The table lists mean nearest-neighbour distance and energy above the bulk for 10 sheets that contain tellurium, calculated with PBE+D3(BJ) in VASP.

| crystal | form | mean nearest-neighbour distance (Å) | energy above the bulk (J/m²) |
|---|---|---|---|
| Fe4Te3Se | 2 layers | 2.473 | 0.608 |
| TiTaTe2S2 | 2 layers | 2.548 | 0.563 |
| ZrHfTeO3 | single layer | 2.177 | 0.380 |
| InTeI | 2 layers | 2.898 | 0.277 |
| In8Te2Se5S | 2 layers | 2.665 | 0.309 |
| Bi5SbTe9 | 2 layers | 3.068 | 0.447 |
| Zr2Hf2Te3Se5 | single layer | 2.723 | 0.452 |
| Bi2TeSe2 | 3 layers | 2.946 | 0.427 |
| ScBiTeSe2 | 3 layers | 2.832 | 0.564 |
| TiVMo2Te8 | single layer | 2.715 | 0.741 |

Mean nearest-neighbour distance and energy above the bulk do not follow each other in any evident way here. A close match in mean nearest-neighbour distance between Zr2Hf2Te3Se5 and TiVMo2Te8 (2.723 Å, 2.715 Å) is accompanied by a clear difference in energy above the bulk (0.452 J/m², 0.741 J/m²).